## Table of elastic constant C13, elastic constant C11 and longitudinal speed of sound: crystals of three elements

Calculations with GFN1-xTB in tblite give the elastic constant C13, elastic constant C11 and longitudinal speed of sound of the 9 crystals of three elements collected in the table.

```
crystal	structure	C13 (GPa)	C11 (GPa)	longitudinal speed of sound (km/s)
SiGe3Sn2	P3m1	41.7	84	4.182
Cu3AuCl4	I4/mmm	58.3	109	4.053
Al7As6P	R3	41.4	114	5.398
Si4Ge5Pb	I-4m2	54.0	116	4.905
GaInP2	R3m	43.3	116	5.185
Al5AsP4	I-4m2	53.4	125	6.743
ScGa3O6	R3	70.0	224	5.678
Ti4MoN3	P6_3/mmc	129.8	275	6.900
Si7SnC8	P3m1	81.8	397	9.984
```

- Looking down the column for longitudinal speed of sound, we find the highest value for Si7SnC8 (9.984 km/s) and the lowest for Cu3AuCl4 (4.053 km/s).
- By and large, longitudinal speed of sound and elastic constant C11 rise together in this table, with a higher longitudinal speed of sound usually meaning a higher elastic constant C11.
- An exception is Al7As6P: its longitudinal speed of sound is higher than that of Si4Ge5Pb (5.398 km/s against 4.905 km/s), yet its elastic constant C11 is lower (114 GPa against 116 GPa).